## Calculated change in volume per atom and distance to the site's neighbours of oxygen-doped crystals

Calculated values of change in volume per atom and distance to the site's neighbours are given below for 12 oxygen-doped crystals. All calculations were performed with PET-OMAD-S in UPET.

```json
[
  {"crystal": "AgGaS2", "crystal structure": "I-42d", "defect": "O-doped, cell of 32 atoms", "change in volume (%)": -2.7, "mean distance to neighbours (Å)": 2.168},
  {"crystal": "TiWCS", "crystal structure": "P-6m2", "defect": "O-doped, cell of 32 atoms", "change in volume (%)": -2.1, "mean distance to neighbours (Å)": 2.435},
  {"crystal": "BaSi2", "crystal structure": "Pnma", "defect": "O-doped, cell of 24 atoms", "change in volume (%)": -0.8, "mean distance to neighbours (Å)": 1.925},
  {"crystal": "ZrHfCN", "crystal structure": "R3m", "defect": "O-doped, cell of 28 atoms", "change in volume (%)": 0.1, "mean distance to neighbours (Å)": 2.354},
  {"crystal": "ScInN2", "crystal structure": "P2/m", "defect": "O-doped, cell of 24 atoms", "change in volume (%)": 0.1, "mean distance to neighbours (Å)": 2.323},
  {"crystal": "TaMoN", "crystal structure": "P4/nmm", "defect": "O-doped, cell of 24 atoms", "change in volume (%)": 0.2, "mean distance to neighbours (Å)": 2.236},
  {"crystal": "WMoN2", "crystal structure": "P3m1", "defect": "O-doped, cell of 32 atoms", "change in volume (%)": 0.2, "mean distance to neighbours (Å)": 2.232},
  {"crystal": "InN", "crystal structure": "rock salt", "defect": "O-doped, cell of 32 atoms", "change in volume (%)": 0.3, "mean distance to neighbours (Å)": 2.370},
  {"crystal": "MoN", "crystal structure": "P6_3/mmc", "defect": "O-doped, cell of 32 atoms", "change in volume (%)": 0.5, "mean distance to neighbours (Å)": 2.229},
  {"crystal": "HfWN2", "crystal structure": "P-6m2", "defect": "O-doped, cell of 36 atoms", "change in volume (%)": 0.6, "mean distance to neighbours (Å)": 2.341},
  {"crystal": "Cu3N", "crystal structure": "ReO3 type", "defect": "O-doped, cell of 32 atoms", "change in volume (%)": 0.7, "mean distance to neighbours (Å)": 1.925},
  {"crystal": "CaCu2S2", "crystal structure": "P-3m1", "defect": "O-doped, cell of 45 atoms", "change in volume (%)": 0.9, "mean distance to neighbours (Å)": 2.422}
]
```

The crystals O-doped TiWCS and O-doped CaCu2S2 have nearly the same distance to the site's neighbours (2.435 Å and 2.422 Å) but clearly different values of change in volume per atom (−2.1 % and 0.9 %). No clear relation between the distance to the site's neighbours and the change in volume per atom is seen in this table.